For 9 point defects in crystals that contain iron, the density of states near the Fermi level, change in volume per atom and maximum atomic spin moment were calculated with rev-vdW-DF2 in VASP, and the results are collected in the following table.

| crystal | crystal structure | defect | DOS within 0.4 eV of the Fermi level (states/eV per atom) | change in volume (%) | max. spin moment of an atom (μB) |
|---|---|---|---|---|---|
| VFeN2Cl2 | P-6m2 | 12.5% S | 0.32 | 5.3 | 3.391 |
| FeBr2 | CdI2 type | 11.1% Sb | 0.58 | 2.5 | 3.383 |
| FeI2 | CdI2 type | Sb-doped, cell of 24 atoms | 0.91 | 4.0 | 3.335 |
| Fe3Co | P4/mmm | 25% Pd | 0.78 | 3.4 | 2.621 |
| Fe2AsI | P4mm | 25% Sn | 0.71 | 2.2 | 2.275 |
| Fe2AsCl | P4mm | 25% S | 0.63 | -1.6 | 2.209 |
| FeTe | Cmme | In-doped, −2.4% biaxial strain in the (001) plane, cell of 32 atoms | 0.87 | 1.7 | 2.046 |
| NbFeSe4 | P-6m2 | Co-doped, cell of 24 atoms | 0.69 | 0.0 | 1.599 |
| FeCuSe2 | P4/nmm | 12.5% Co | 0.88 | 0.2 | 1.480 |

The maximum atomic spin moment tends to be larger where the change in volume per atom is larger. The tendency does not hold for FeCuSe2 with 12.5% Co and Fe2AsCl with 25% S. Here FeCuSe2 with 12.5% Co has the larger change in volume per atom (0.2 %, against -1.6 % for Fe2AsCl with 25% S), but its maximum atomic spin moment, 1.480 μB, is smaller than the 2.209 μB found for Fe2AsCl with 25% S. Among the crystals listed, VFeN2Cl2 with 12.5% S has the largest change in volume per atom, at 5.3 %, whereas the smallest change in volume per atom, -1.6 %, belongs to Fe2AsCl with 25% S.